**Films with (110) faces compared by mean nearest-neighbour distance and surface energy**

This table covers 8 films with (110) faces and gives mean nearest-neighbour distance and surface energy for each. The values come from SevenNet-0 calculations run in SevenNet.

| crystal | crystal structure | film | mean nearest-neighbour distance (Å) | surface energy (J/m²) |
|---|---|---|---|---|
| BP(110) | zinc blende | 19.2 Å | 1.941 | 1.26 |
| WB(110) | I4_1/amd | 6.6 Å | 2.062 | 2.22 |
| CdO(110) | zinc blende | 5.4 Å | 2.143 | 0.67 |
| LaSO(110) | Cmce | 8.1 Å | 2.209 | 0.73 |
| Fe(110) | fcc | 9.9 Å | 2.453 | 1.98 |
| MgGeAs2(110) | I-42d | 6.3 Å | 2.476 | 0.54 |
| CoNiPt2(110) | Pmmm | 4.3 Å | 2.523 | 1.60 |
| Nb(110) | bcc | 9.3 Å | 2.775 | 2.41 |

Mean nearest-neighbour distance and surface energy show no clear relation in this table. The highest surface energy belongs to Nb(110) (2.41 J/m²), and the lowest surface energy to MgGeAs2(110) (0.54 J/m²).